Below are the mean nearest-neighbour distance and density of 13 crystals that contain phosphorus. The calculations used PBE+D3(BJ) as implemented in CP2K. The mean atomic mass was obtained from the formula and is not an output of the runs.

| crystal | structure | mean nearest-neighbour distance (Å) | mean atomic mass (u) | density (g/cm³) |
|---|---|---|---|---|
| In4As3P | P-4m2 | 2.624 | 89.38 | 5.3 |
| Ga3Sb2As4P | R3m | 2.505 | 78.34 | 4.9 |
| Rb6AsP | P-6m2 | 3.482 | 77.34 | 3.1 |
| In4PN3 | P-43m | 2.253 | 66.53 | 6.1 |
| Rb4PF | P-6m2 | 3.312 | 65.31 | 3.3 |
| AlSb2P3 | I-4m2 | 2.511 | 60.57 | 4.0 |
| Ga2InP3 | I-4m2 | 2.407 | 57.86 | 4.3 |
| AlGaIn2P4 | P1 | 2.409 | 56.28 | 4.1 |
| GaP | NiAs type | 2.561 | 50.35 | 5.0 |
| Al2AsP | Cm | 2.386 | 39.96 | 3.1 |
| Al2AsP | P3m1 | 2.390 | 39.96 | 3.1 |
| GaBP2 | P-4m2 | 2.100 | 35.62 | 3.8 |
| Al6PN5 | P3m1 | 1.927 | 21.91 | 3.1 |

Rb6AsP has the largest mean nearest-neighbour distance in the table, 3.482 Å, and Al6PN5 has the smallest mean nearest-neighbour distance, 1.927 Å. Compared pair by pair, the crystal whose mean nearest-neighbour distance is larger usually has the higher mean atomic mass too. GaP and In4PN3 run counter to this tendency. The mean nearest-neighbour distance of GaP (2.561 Å) exceeds that of In4PN3 (2.253 Å), whereas the mean atomic mass of GaP (50.35 u) is lower than that of In4PN3 (66.53 u). Rb4PF and Ga3Sb2As4P also go against the tendency. With 3.312 Å, Rb4PF has a larger mean nearest-neighbour distance than Ga3Sb2As4P with 2.505 Å. Its mean atomic mass is nevertheless lower: 65.31 u against 78.34 u.